Calculated with MACE-MPA-0 in MACE, the elastic constant C33, bulk modulus and minimum optical phonon frequency of 15 crystals that contain chlorine are collected in the table below.

| crystal | structure | C33 (GPa) | bulk modulus (GPa) | min. optical phonon at Γ (cm⁻¹) |
|---|---|---|---|---|
| In2ICl | P4/mmm | 35 | 18 | −61 |
| CsPbI2Cl | P4/mmm | 43 | 17 | −34 |
| Ag6IClO2 | P4/mmm | 82 | 63 | 23 |
| Mg3H2Cl4 | I4/mmm | 76 | 25 | 50 |
| Tl3BrCl2 | P-6m2 | 34 | 19 | 20 |
| La3PrCl4O4 | I4mm | 83 | 70 | 74 |
| Na3BrCl2 | P-6m2 | 57 | 20 | 49 |
| NaAuBrCl | R3m | 21 | 23 | 25 |
| LiCrAsCl | P3m1 | 72 | 41 | 87 |
| LiInAsCl | R3m | 48 | 27 | 64 |
| Cs2SnPbCl6 | P4/mmm | 48 | 22 | −85 |
| ZnSiCl6 | R-3 | 71 | 24 | 39 |
| InAgAsCl | R3m | 64 | 36 | 21 |
| CsBaI2Cl | P4/mmm | 37 | 12 | −33 |
| Li6NCl3 | P-3m1 | 68 | 34 | 71 |

The highest minimum optical phonon frequency in the table belongs to LiCrAsCl, at 87 cm⁻¹, and the lowest to Cs2SnPbCl6, at −85 cm⁻¹. The minimum optical phonon frequency and the bulk modulus mostly rise together across the table. Mg3H2Cl4 and Ag6IClO2 run against this tendency: Mg3H2Cl4 has the higher minimum optical phonon frequency (50 cm⁻¹ against 23 cm⁻¹), yet its bulk modulus is lower, 25 GPa against 63 GPa. Averaged over the 3 crystals that contain caesium, the minimum optical phonon frequency is −51 cm⁻¹, against 38 cm⁻¹ for the rest. Negative entries among the phonon frequencies correspond to imaginary modes. A structure with an imaginary frequency is not stable in its present form.